# Point defects in crystals that contain silicon: distance to the site's neighbours and maximum gap near the Fermi level

The following table presents calculated values of the distance to the site's neighbours and maximum gap near the Fermi level for 12 point defects in crystals that contain silicon. The calculations were performed in VASP with r2SCAN.

```
crystal   crystal structure                      defect  mean distance to neighbours (Å)  max. gap near the Fermi level (eV)
Si3N4                 I-43d                     12.5% O                            1.810                                3.78
Si3Bi2O9             P6_3/m   H-doped, cell of 28 atoms                            1.702                                3.33
Si5SnN8                  Pm   B-doped, cell of 28 atoms                            1.681                                2.71
SiC             zinc blende  In-doped, cell of 32 atoms                            2.140                                1.67
Si5GeN8                R-3m   S-doped, cell of 28 atoms                            2.173                                1.56
Hf2Si3C5               P3m1   Y-doped, cell of 40 atoms                            2.252                                1.18
TiSiC2                 P3m1  Nb-doped, cell of 36 atoms                            2.030                                0.71
Si3Ge                  Pmma                     12.5% P                            2.346                                0.65
Si7Ge                 I-42m   P-doped, cell of 32 atoms                            2.341                                0.63
SiGe2                 I-4m2                    12.5% Sb                            2.606                                0.61
SiSn                    R3m  Al-doped, cell of 30 atoms                            2.537                                0.61
Si                     Cmcm  Mo-doped, cell of 36 atoms                            2.450                                0.48
```

Of the crystals in the table, Si3N4 with 12.5% O has the largest maximum gap near the Fermi level (3.78 eV) and Mo-doped Si the smallest (0.48 eV). The maximum gap near the Fermi level and the distance to the site's neighbours tend to move in opposite directions: crystals with a larger maximum gap near the Fermi level mostly show a smaller distance to the site's neighbours. Si3N4 with 12.5% O departs from this tendency: its maximum gap near the Fermi level is larger than that of B-doped Si5SnN8 (3.78 eV against 2.71 eV), yet its distance to the site's neighbours is larger (1.810 Å against 1.681 Å). Another case of this kind concerns S-doped Si5GeN8 and Nb-doped TiSiC2. Of the two, S-doped Si5GeN8 has the larger maximum gap near the Fermi level, 1.56 eV as opposed to 0.71 eV, whereas its distance to the site's neighbours is larger: 2.173 Å against 2.030 Å for Nb-doped TiSiC2.